# Calculated maximum atomic spin moment, mean nearest-neighbour distance and density of states near the Fermi level of films that contain nickel

For 16 films that contain nickel, maximum atomic spin moment, mean nearest-neighbour distance and density of states near the Fermi level were computed. The method was PBE, and the program was VASP 6.6.1. The table shows the results.

| crystal | crystal structure | film | max. spin moment of an atom (μB) | mean nearest-neighbour distance (Å) | DOS within 0.2 eV of the Fermi level (states/eV per atom) |
|---|---|---|---|---|---|
| NiPt(110) | – | 8 Å, Pt at the surface | 0.789 | 2.5928 | 1.7 |
| Co2NiIr(110) | Pmmm | 8.4 Å | 1.748 | 2.4934 | 1.6 |
| FeNiPt2(110) | P4/mmm | 7.7 Å | 3.169 | 2.6166 | 1.3 |
| Ni2AgAu2(001) | – | 7 Å, Ni at the surface | 0.460 | 2.5575 | 1.3 |
| Ni3Cu3Pd2(111) | – | 8 Å, Cu at the surface | 0.601 | 2.5479 | 1.2 |
| CoNiPt(001) | P2/m | 19.2 Å | 1.918 | 2.5388 | 1.2 |
| Fe3Ni2Pt(100) | Cmmm | 7.3 Å | 3.029 | 2.4841 | 1.1 |
| Co3NiB2(110) | Fmm2 | 5.4 Å | 1.649 | 2.0308 | 1.1 |
| GaNi3(111) | Cu3Au type | 6.2 Å | 0.348 | 2.4900 | 1.1 |
| FeNi2Pt(110) | Pmmm | 4.2 Å | 3.047 | 2.4713 | 1.1 |
| FeNi(11-20) | WC type | 8.8 Å | 2.982 | 2.4541 | 1.0 |
| FeCoNi(001) | P2/m | 18.2 Å | 2.867 | 2.4390 | 0.9 |
| Fe2Ni(001) | I4/mmm | 16.7 Å | 2.803 | 2.4888 | 0.9 |
| Al2CoNi(100) | I4/mmm | 8.1 Å | 0.219 | 2.4427 | 0.6 |
| MnNiSb(110) | half-Heusler | 10.4 Å | 3.835 | 2.5074 | 0.4 |
| Mg5Ni2O7(110) | – | 10 Å, Ni at the surface | 1.499 | 2.0568 | 0.3 |

The density of states near the Fermi level is highest for NiPt(110) (1.7 states/eV per atom) and lowest for Mg5Ni2O7(110) (0.3 states/eV per atom). Where the density of states near the Fermi level is higher, the mean nearest-neighbour distance is mostly larger too.

Co3NiB2(110) and MnNiSb(110) break the trend. The density of states near the Fermi level is higher for Co3NiB2(110) (1.1 states/eV per atom) than for MnNiSb(110) (0.4 states/eV per atom). The mean nearest-neighbour distance is smaller for Co3NiB2(110) (2.0308 Å) than for MnNiSb(110) (2.5074 Å). The mean density of states near the Fermi level is 1.3 states/eV per atom for the 5 crystals that contain platinum. It is 0.9 states/eV per atom for the rest.